# Calculated density of states near the Fermi level and Fermi velocity of crystals with the Heusler structure

The following table brings together 13 crystals with the Heusler structure, with density of states near the Fermi level and Fermi velocity for each, as calculated with WC in the program FLEUR. All values refer to crystal structures that were relaxed beforehand with PBE.

| crystal | DOS within 0.2 eV of the Fermi level (states/eV per atom) | mean Fermi velocity (×10⁵ m/s) |
|---|---|---|
| Ni2RuGe | 1.3 | 1.68 |
| AlFe2Mo | 0.9 | 1.80 |
| Mn2AlW | 0.8 | 2.29 |
| Zr2HfIn | 1.4 | 2.30 |
| AlRu2W | 1.0 | 2.46 |
| Zr2HfAl | 1.4 | 2.53 |
| Zr2HfGa | 1.3 | 2.61 |
| TiCo2Mo | 0.8 | 2.95 |
| LiCrRu2 | 0.8 | 3.46 |
| Li2LaIn | 0.3 | 3.58 |
| MnGaNi2 | 0.7 | 4.16 |
| Al2NiCu | 0.2 | 10.07 |
| Li2CdPb | 0.3 | 10.45 |

At one end of the range stands Li2CdPb, whose Fermi velocity of 10.45 ×10⁵ m/s is the highest here. At the other end is Ni2RuGe, with 1.68 ×10⁵ m/s. In most cases, the crystals with the higher Fermi velocity turn out to be the ones with the lower density of states near the Fermi level. Zr2HfAl and AlFe2Mo go against the tendency: Zr2HfAl has the higher Fermi velocity of the two (2.53 ×10⁵ m/s against 1.80 ×10⁵ m/s), while its density of states near the Fermi level is higher (1.4 states/eV per atom against 0.9 states/eV per atom). Taken as a group, the 3 crystals that contain lithium reach an average Fermi velocity of 5.83 ×10⁵ m/s, whereas the rest average 3.29 ×10⁵ m/s. Going down the group for one element while the rest stays fixed gives an uneven path for the Fermi velocity: Zr2HfAl 2.53 ×10⁵ m/s, Zr2HfGa 2.61 ×10⁵ m/s, Zr2HfIn 2.30 ×10⁵ m/s. Close as Mn2AlW and Zr2HfIn are in Fermi velocity (2.29 ×10⁵ m/s and 2.30 ×10⁵ m/s), they stand well apart in density of states near the Fermi level: 0.8 states/eV per atom for Mn2AlW, 1.4 states/eV per atom for Zr2HfIn.